**Data set on crystals that contain platinum: Debye temperature, longitudinal speed of sound, formation energy and elastic constant C13**

Listed below are 8 crystals that contain platinum and their Debye temperature, longitudinal speed of sound, formation energy and elastic constant C13, each computed in UPET with PET-OMat-S.

| crystal | structure | elastic Debye temperature (K) | longitudinal speed of sound (km/s) | formation energy (eV/atom) | C13 (GPa) |
|---|---|---|---|---|---|
| Co2Ni9Pt | P-3m1 | 443.2 | 5.58 | -0.009 | 112.7 |
| CoPtSi | half-Heusler | 335.6 | 5.00 | -0.536 | 119.1 |
| TaPt2Mo5 | P-4m2 | 312.6 | 4.99 | -0.187 | 159.3 |
| Fe6PdPt | P4/mmm | 269.0 | 4.15 | -0.008 | 116.5 |
| Sc4GaPt3 | R-3m | 227.2 | 4.11 | -1.069 | 85.6 |
| Hf4PtSnC4 | P3m1 | 220.1 | 4.05 | -0.226 | 106.3 |
| PdPtTe2 | P-3m1 | 160.3 | 3.42 | -0.305 | 74.0 |
| Pt2Bi3 | P6_3/mmc | 140.3 | 2.96 | -0.226 | 76.5 |

When the crystals are compared in pairs, the one with the higher elastic constant C13 usually also has the higher Debye temperature. This does not hold for TaPt2Mo5 compared with Co2Ni9Pt. With a higher elastic constant C13, 159.3 GPa versus 112.7 GPa, TaPt2Mo5 nonetheless has a lower Debye temperature, 312.6 K versus 443.2 K. The elastic constants C13 range from 74.0 GPa for PdPtTe2 to 159.3 GPa for TaPt2Mo5.